# Calculated bulk moduli across crystals of two elements

Here we have 10 crystals of two elements. Their bulk moduli were computed with LDA, using the unnamed code. The mean atomic mass column is not a result of the calculations but follows from the formula.

| crystal | bulk modulus (GPa) | mean atomic mass (u) |
|---|---|---|
| W2B (I4/mcm) | 360 | 126.16 |
| Ta3Sn (Pm-3n) | 203 | 165.39 |
| RuAl2 (I4/mmm) | 187 | 51.68 |
| PrPt2 (Fd-3m) | 186 | 177.02 |
| SmRh2 (Fd-3m) | 167 | 118.73 |
| PbF2 (fluorite) | 88 | 81.73 |
| Mg2Pt (I4/mcm) | 79 | 81.23 |
| BaF2 (P6_3/mmc) | 72 | 58.44 |
| MgSe (F-43m) | 51 | 51.64 |
| Li2Se (antifluorite) | 38 | 30.95 |

- There is a clear tendency in the table for a higher bulk modulus to come with a higher mean atomic mass.
- The tendency does not hold for RuAl2 and PbF2. The bulk modulus is 187 GPa for RuAl2 and 88 GPa for PbF2, while the mean atomic mass is 51.68 u and 81.73 u respectively, so the mean atomic mass of RuAl2 is lower.
- For RuAl2 the bulk modulus is 187 GPa, for PrPt2 it is 186 GPa, which is nearly the same. The mean atomic mass, however, is 51.68 u for RuAl2 and 177.02 u for PrPt2.
- For the bulk modulus, the extremes are W2B (360 GPa) and Li2Se (38 GPa).